Calculations with SevenNet-l3i5 in SevenNet give the volume per atom and density of the 17 crystals that contain niobium listed in the table below.

| crystal | structure | volume per atom (Å³) | density (g/cm³) |
|---|---|---|---|
| TaNbCN | Imm2 | 11.39 | 10.93 |
| Zr4NbO10 | Immm | 11.27 | 6.07 |
| Nb2O5 | Pmmn | 14.70 | 4.29 |
| Mg2NbAlO6 | Fm-3m | 11.19 | 3.92 |
| Cs3NbAl2C3 | P-62m | 22.54 | 4.76 |
| TaNb2C3 | Immm | 11.37 | 9.80 |
| HfNb2Pb3O9 | P4/mmm | 14.10 | 8.87 |
| TiTaNb2Cu4 | P4mm | 15.04 | 9.23 |
| TiNbSn2O6 | P4/mmm | 13.09 | 6.02 |
| ZrHfTiNbO8 | I-4 | 11.30 | 6.59 |
| Nb3Co3SiGe2 | P-62m | 14.09 | 8.23 |
| TiNbV2O8 | Pmmm | 11.05 | 4.64 |
| NbWCN | P3m1 | 10.89 | 11.54 |
| NbV2N3 | P-3m1 | 9.44 | 6.94 |
| TiNbRu2 | Heusler | 15.47 | 9.20 |
| Ti3NbSi4 | Pmmm | 15.16 | 4.78 |
| Zr2TaNb2N5 | Imm2 | 11.46 | 8.97 |

The volume per atom spans a range from 9.44 Å³ for NbV2N3 up to 22.54 Å³ for Cs3NbAl2C3. Between the density and the volume per atom no clear relation can be seen in this table. To obtain a density, one divides the mean atomic mass by the volume per atom. If the mass is given in u and the volume in Å³, the factor 1.6605 converts the result to g/cm³. It is useful to split the table. The 4 crystals that contain nitrogen average 10.79 Å³ in volume per atom, while the others average 13.87 Å³.